The numbers below are calculated, not measured. They give Fermi velocity and density of states near the Fermi level for 10 crystals of two elements, from r2SCAN runs in GPAW 26.7.0. The structures were relaxed first, with PBE. These calculations used them as they were. I didn't calculate the mean atomic mass. It's taken from the formula of each crystal.

```
crystal,structure,mean Fermi velocity (×10⁵ m/s),DOS within 0.2 eV of the Fermi level (states/eV per atom),mean atomic mass (u)
ZnPt,P4/mmm,11.505,0.22,130.2
HfP,rock salt,9.134,0.40,104.7
HfN,zinc blende,7.783,0.30,96.2
HgTe,rock salt,7.255,0.59,164.1
WN,WC type,7.109,0.51,98.9
WMo,CsCl type,6.458,0.47,139.9
ZnTe,NiAs type,4.971,0.24,96.5
Zr3Hf,Cu3Au type,4.508,1.39,113.0
Hf2Zn,I4/mmm,4.321,0.64,140.8
TiAl,WC type,3.163,1.16,37.4
```

Fermi velocity and density of states near the Fermi level tend to go opposite ways. Where the Fermi velocity is higher, the density of states near the Fermi level is usually lower. It doesn't hold for every pair. HgTe has a Fermi velocity of 7.255 ×10⁵ m/s and ZnTe one of 4.971 ×10⁵ m/s. Still, the density of states near the Fermi level of HgTe (0.59 states/eV per atom) is higher than that of ZnTe (0.24 states/eV per atom). Zr3Hf has the highest density of states near the Fermi level, at 1.39 states/eV per atom. ZnPt has the lowest, at 0.22 states/eV per atom.